Survey of Fermi velocity, net spin moment per atom and degree of spin polarisation near the Fermi level across crystals with the half-Heusler structure

For each of 7 crystals with the half-Heusler structure, the Fermi velocity, net spin moment per atom and degree of spin polarisation near the Fermi level given in the table were obtained from revPBE calculations carried out with FLEUR. Structural relaxation was carried out beforehand with a different method, PBE.

<table>
<tr><th>crystal</th><th>mean Fermi velocity (×10⁵ m/s)</th><th>net moment per atom (μB)</th><th>degree of spin polarisation (%)</th></tr>
<tr><td>MnPtSb</td><td>7.07</td><td>1.35</td><td>60.55</td></tr>
<tr><td>MnPdSb</td><td>7.56</td><td>1.37</td><td>45.63</td></tr>
<tr><td>CoNiSi</td><td>1.95</td><td>0.50</td><td>64.94</td></tr>
<tr><td>DyPtBi</td><td>0.29</td><td>1.62</td><td>96.64</td></tr>
<tr><td>ErPtBi</td><td>0.40</td><td>0.87</td><td>94.06</td></tr>
<tr><td>MnCoSb</td><td>3.27</td><td>1.00</td><td>84.37</td></tr>
<tr><td>MnNiSb</td><td>7.89</td><td>1.33</td><td>93.14</td></tr>
</table>

DyPtBi shows the largest net spin moment per atom in the set, 1.62 μB, while the smallest net spin moment per atom, 0.50 μB, is found for CoNiSi. Taken across the table, Fermi velocity and net spin moment per atom vary without any evident pattern between them. No steady trend in net spin moment per atom is seen when one element is exchanged for the one below it in its group: MnNiSb 1.33 μB, MnPdSb 1.37 μB, MnPtSb 1.35 μB.